None of the values in this table are measured. The formation energy and maximum atomic spin moment of these 12 crystals of space group I-4 come from PBEsol calculations carried out in VASP.

```
crystal     formation energy (eV/atom)  max. spin moment of an atom (μB)
VGaCu2Se4                       -0.372                             1.844
CdCuCl4                         -0.757                             0.488
MgCo4O5                         -1.086                             2.513
Cu4SiSnO8                       -1.091                             0.508
MgZnNi4O8                       -1.229                             0.732
V2AsPO8                         -1.885                             1.768
LiCoPO4                         -1.925                             2.546
SrZrOsPbO6                      -2.194                             1.396
SrZrRuPbO6                      -2.247                             1.371
ZrHfVGeO8                       -2.849                             0.914
Gd2MoSiO8                       -2.998                             6.787
Ce2NbVO8                        -3.073                             0.707
```

The largest maximum atomic spin moment in the table belongs to Gd2MoSiO8, at 6.787 μB, and the smallest to CdCuCl4, at 0.488 μB. Knowing the maximum atomic spin moment of a crystal here tells you little about its formation energy.